## Change in volume per atom, substitution energy and distance to the site's neighbours: results for gallium-doped crystals that contain silicon

We ran PET-MAD-S 1.6 calculations in UPET for 8 gallium-doped crystals that contain silicon. The table shows the resulting change in volume per atom, substitution energy and distance to the site's neighbours.

```
crystal,crystal structure,defect,change in volume (%),substitution energy (eV),mean distance to neighbours (Å)
Si3Sn,R3,"Ga-doped, cell of 24 atoms",-1.6,-0.1,2.4908
LaPt3Si,P4mm,"Ga-doped, cell of 30 atoms",0.5,0.8,2.4590
PtSi,Pnma,"Ga-doped, cell of 32 atoms",0.2,-0.3,2.6657
Si2Ge,P-3m1,"Ga-doped, cell of 24 atoms",0.2,0.1,2.3908
WSiC2,P3m1,"Ga-doped, cell of 48 atoms",1.0,1.2,1.9968
Si5Ge2Sn5,Pmm2,"Ga-doped, cell of 24 atoms",0.5,-0.2,2.5448
ZrCo2Si2,I4/mmm,"Ga-doped, cell of 25 atoms",0.9,1.1,2.3251
YSi2,P6/mmm,"Ga-doped, cell of 24 atoms",0.2,-0.3,2.3873
```

A larger change in volume per atom tends to go with a higher substitution energy. The trend fails for Ga-doped PtSi and Ga-doped Si3Sn. Ga-doped PtSi has the larger change in volume per atom of the two, 0.2 % against -1.6 %. Still, its substitution energy is lower, at -0.3 eV against -0.1 eV.

We treat the defects as neutral. Atoms are exchanged with the pure elements.